**Calculated minimum direct gaps for crystals that contain silicon**

The table below covers 12 crystals that contain silicon. The minimum direct gaps in it were calculated with PBEsol+D3(BJ), using SIESTA. One thing to keep in mind: the structures were relaxed beforehand with a different method, PBE. Keep in mind that the mean atomic mass comes from the formula, not from the calculations.

| crystal | structure | minimum direct gap (eV) | mean atomic mass (u) |
|---|---|---|---|
| ZnSiN2 | R3m | 0.7 | 30.4 |
| Cd3SiO5 | P4/nmm | 0.9 | 49.5 |
| SnSiO4 | P-42_1m | 1.5 | 35.1 |
| Zn3SiO5 | P4/nmm | 1.8 | 33.8 |
| Si7SnC8 | R3m | 2.0 | 25.7 |
| SiGeO4 | Cmmm | 2.4 | 27.5 |
| Si7SnC8 | P3m1 | 2.4 | 25.7 |
| SiC | R3m | 2.8 | 20.0 |
| Si3Ge3N8 | Pm | 3.2 | 29.6 |
| Si5GeN8 | I-4 | 3.6 | 23.2 |
| SiGeO4 | P2_1 | 3.7 | 27.5 |
| Si2GeCO8 | P3 | 4.1 | 22.4 |

The minimum direct gap spans from 0.7 eV for ZnSiN2 up to 4.1 eV for Si2GeCO8. Now compare minimum direct gap with mean atomic mass: crystals with a larger minimum direct gap mostly have a lower mean atomic mass.

If you compare Si3Ge3N8 with Si7SnC8 (R3m), it goes against the trend. Si3Ge3N8 has the larger minimum direct gap (3.2 eV against 2.0 eV), and still its mean atomic mass (29.6 u) is higher than that of Si7SnC8 (R3m) (25.7 u). Likewise for SiGeO4 (P2_1) and SiC: SiGeO4 (P2_1) comes with the larger minimum direct gap (3.7 eV versus 2.8 eV), and still the mean atomic mass of SiGeO4 (P2_1) is higher than that of SiC, 27.5 u as opposed to 20.0 u. The 5 crystals that contain germanium have a mean minimum direct gap of 3.4 eV, and the rest have one of 1.7 eV.